Listed below are the mean nearest-neighbour distance and minimum direct gap of 7 crystals that contain sodium. All values were calculated at the PBEsol level, with VASP used throughout.

| crystal | mean nearest-neighbour distance (Å) | minimum direct gap (eV) |
|---|---|---|
| KNa2BN2 (I4/mmm) | 1.980 | 2.28 |
| NaBr (Cmcm) | 2.917 | 3.65 |
| Na2TaNbO6 (C2) | 2.037 | 4.02 |
| NaTiSnBiO6 (R3) | 2.055 | 2.50 |
| NaPF4 (Cmcm) | 1.771 | 3.75 |
| Na2CdCl4 (Pbam) | 2.664 | 3.66 |
| Cs2NaScCl6 (Fm-3m) | 2.741 | 3.97 |

Among the crystals listed, the mean nearest-neighbour distance is largest for NaBr, at 2.917 Å, and smallest for NaPF4, at 1.771 Å. Within this table, the minimum direct gap shows no recognisable trend with the mean nearest-neighbour distance. The mean nearest-neighbour distance of Na2TaNbO6, 2.037 Å, is close to that of NaTiSnBiO6, 2.055 Å. The minimum direct gap, however, is 4.02 eV for Na2TaNbO6 and 2.50 eV for NaTiSnBiO6.